**Calculated volume per atom and density of crystals of two elements**

Listed below are 10 crystals of two elements with their volume per atom and density. These are calculated values, obtained with BLYP+D4 in VASP. I should add that the mean atomic mass comes from the formula, not from the calculations.

| crystal | volume per atom (Å³) | mean atomic mass (u) | density (g/cm³) |
|---|---|---|---|
| Al2O3 (P-3m1) | 11.2 | 20 | 3.0 |
| BaO2 (I4/mmm) | 17.4 | 56 | 5.4 |
| NiO (rock salt) | 9.4 | 37 | 6.6 |
| Bi2Se3 (R-3m) | 28.8 | 131 | 7.6 |
| TaSe2 (CdI2 type) | 22.2 | 113 | 8.4 |
| PbSe (CsCl type) | 27.1 | 143 | 8.8 |
| PtSe2 (CdI2 type) | 20.4 | 118 | 9.6 |
| HfO2 (P2_1/c) | 11.7 | 70 | 10.0 |
| Cu3Au (Cu3Au type) | 13.2 | 97 | 12.2 |
| TaN (WC type) | 11.0 | 97 | 14.7 |

- The largest volume per atom belongs to Bi2Se3 (28.8 Å³), and the smallest volume per atom to NiO (9.4 Å³).
- The mean atomic mass and the volume per atom tend to rise together: crystals with a higher mean atomic mass mostly show a larger volume per atom.
- An exception can be seen in TaN, whose mean atomic mass (97 u) is higher than that of BaO2 (56 u), while its volume per atom (11.0 Å³) is smaller than that of BaO2 (17.4 Å³).